The entries of the following table give the distance to the site's neighbours and change in volume per atom of 10 point defects in crystals that contain selenium, as computed with SevenNet-l3i5 in SevenNet.

| crystal | crystal structure | defect | mean distance to neighbours (Å) | change in volume (%) |
|---|---|---|---|---|
| InCuSe2 | I-42d | 25% Ni | 2.3428 | −1.260 |
| Cr4InCuSe8 | F-43m | Bi-doped, cell of 28 atoms | 2.6968 | 1.846 |
| Cu2ZnSnSe4 | I-4 | Na-doped, cell of 32 atoms | 2.7835 | 0.073 |
| GaCdSbSe | R3m | Te-doped, cell of 52 atoms | 2.8106 | 0.348 |
| MgSe | zinc blende | 6.25% I | 2.9091 | 1.708 |
| ZnSe | wurtzite | Cl-doped, cell of 36 atoms | 2.6423 | 0.243 |
| Mg3Te2Se | P6_3mc | Ga-doped, cell of 36 atoms | 2.6470 | −0.329 |
| Bi2SeO2 | I4/mmm | Mo-doped, cell of 25 atoms | 2.2335 | −2.052 |
| ZnHgSe2 | R3m | Ga-doped, −1% biaxial strain in the (0001) plane, cell of 28 atoms | 2.4526 | −0.840 |
| PdSe2 | Pa-3 | S-doped, cell of 24 atoms | 2.5217 | −0.904 |

In these crystals, a larger change in volume per atom generally goes along with a larger distance to the site's neighbours. The trend does not hold for every pair. For Bi-doped Cr4InCuSe8 the change in volume per atom is 1.846 %, larger than the 0.348 % of Te-doped GaCdSbSe, but the distance to the site's neighbours of Bi-doped Cr4InCuSe8 is 2.6968 Å, which is smaller than the 2.8106 Å found for Te-doped GaCdSbSe.